Below are the substitution energy and distance to the site's neighbours for 16 molybdenum-doped crystals that contain carbon. All values are my own calculations, done with PET-OMat-S in UPET.

```
crystal   crystal structure                                                               defect  substitution energy (eV)  mean distance to neighbours (Å)
W2C                   P-31m                                           Mo-doped, cell of 27 atoms                      -0.3                             2.12
Nb2W2CN3                 Pm                                           Mo-doped, cell of 24 atoms                      -0.2                             2.22
HfNbW2C3                R3m                                           Mo-doped, cell of 28 atoms                       0.5                             2.16
V2AlC              P6_3/mmc                                           Mo-doped, cell of 32 atoms                       0.6                             2.08
Ta2Nb2C3                R3m                                           Mo-doped, cell of 28 atoms                       0.7                             2.11
TiNbAlC               P-3m1                                           Mo-doped, cell of 32 atoms                       0.7                             2.11
Ta4CN                 P-3m1                                           Mo-doped, cell of 24 atoms                       0.7                             2.16
TiC               rock salt                                           Mo-doped, cell of 32 atoms                       1.0                             2.16
Ti2GeC             P6_3/mmc                                           Mo-doped, cell of 32 atoms                       1.1                             2.12
HfTiC2                 Pmmn                                           Mo-doped, cell of 32 atoms                       1.2                             2.21
TaVC2              I4_1/amd                                           Mo-doped, cell of 32 atoms                       1.2                             2.18
HfNb3C4                R-3m                                           Mo-doped, cell of 32 atoms                       1.3                             2.24
Zr3HfC4                Cmmm  Mo-doped, −2.4% biaxial strain in the (110) plane, cell of 32 atoms                       1.8                             2.25
TiNbC2                 R-3m                                           Mo-doped, cell of 28 atoms                       1.9                             2.20
ZrHfCN                  R3m                                           Mo-doped, cell of 28 atoms                       2.5                             2.30
Zr2HfCN2               I4mm                                           Mo-doped, cell of 30 atoms                       2.9                             2.32
```

As a rule in this table, a higher substitution energy goes together with a larger distance to the site's neighbours. I note Mo-doped Ti2GeC against Mo-doped Nb2W2CN3 as an exception: the substitution energy is 1.1 eV vs. -0.2 eV, so the substitution energy of Mo-doped Ti2GeC is higher, while its distance to the site's neighbours, 2.12 Å, is smaller than the 2.22 Å I get for Mo-doped Nb2W2CN3. The substitution energy ranges from -0.3 eV for Mo-doped W2C to 2.9 eV for Mo-doped Zr2HfCN2. The defects are neutral, and their energies are for atoms exchanged with the pure elements.